### Mean nearest-neighbour distance and density of crystals of space group P2_1/m

In this example, 16 crystals of space group P2_1/m are compared. Their mean nearest-neighbour distance and density were calculated with PET-OMAD-S, using UPET. The column of mean atomic mass was not produced by the calculations. It is simply worked out from the formula.

```
crystal   mean nearest-neighbour distance (Å)  density (g/cm³)  mean atomic mass (u)
HfSi2N4                                 1.779             5.63                 41.53
LaCN2Cl                                 1.850             4.45                 42.88
CoPt3Si4                                2.359            11.24                 94.56
TiPdSi2                                 2.422             5.97                 52.61
TiTaSi4                                 2.496             6.63                 56.86
Ge3Sn                                   2.521             5.45                 84.15
ZrTiSi2                                 2.529             5.07                 48.82
ZrHfSe4                                 2.579             6.23                 97.60
Zr2SiGe                                 2.629             6.61                 70.79
WMo                                     2.713            14.96                139.90
CuAg2Sn                                 2.743             9.88                 99.50
TaNb                                    2.814            12.91                136.93
ZrHfIn2                                 2.842             9.38                124.84
In2BiSb                                 3.035             8.21                140.09
SnPbTeSe                                3.038             7.43                133.12
ZrPb2                                   3.074            11.33                168.54
```

In general, the mean nearest-neighbour distance tends to be larger where the mean atomic mass is higher. This is a tendency, not a strict rule. The trend does not hold everywhere. Compared with ZrTiSi2, CoPt3Si4 has a higher mean atomic mass (94.56 u against 48.82 u), but its mean nearest-neighbour distance is smaller (2.359 Å against 2.529 Å). Of all crystals in the table, ZrPb2 has the largest mean nearest-neighbour distance, 3.074 Å, while HfSi2N4 has the smallest mean nearest-neighbour distance, 1.779 Å.